The density, longitudinal speed of sound and transverse speed of sound of 11 crystals that contain cadmium are tabulated below. I obtained them from calculations with PBEsol, carried out in VASP 6.6.1.

```
crystal             density (g/cm³)  longitudinal speed of sound (km/s)  transverse speed of sound (km/s)
SrCd2P2 (P-3m1)                 5.4                                 4.5                              2.65
CdS (rock salt)                 6.1                                 4.7                              2.50
LiLaCdAs2 (Pmmm)                6.4                                 4.2                              2.38
CdZnS2 (P3m1)                   4.6                                 4.6                              2.25
CdPbO3 (R-3)                    8.7                                 4.5                              2.09
CdS (zinc blende)               4.8                                 4.2                              1.92
Zn3CdTe2Se2 (P3m1)              5.6                                 3.7                              1.89
Cd3HgS4 (P-4m2)                 5.5                                 3.9                              1.76
AlCd (R-3m)                     6.1                                 3.9                              1.74
CdPb3Se4 (R-3m)                 8.1                                 3.3                              1.72
CaMg2CdTe4 (Cm)                 4.1                                 3.2                              1.29
```

Comparing transverse speed of sound with density across these crystals gives no recognisable trend. The density ranges from 4.1 g/cm³ for CaMg2CdTe4 to 8.7 g/cm³ for CdPbO3.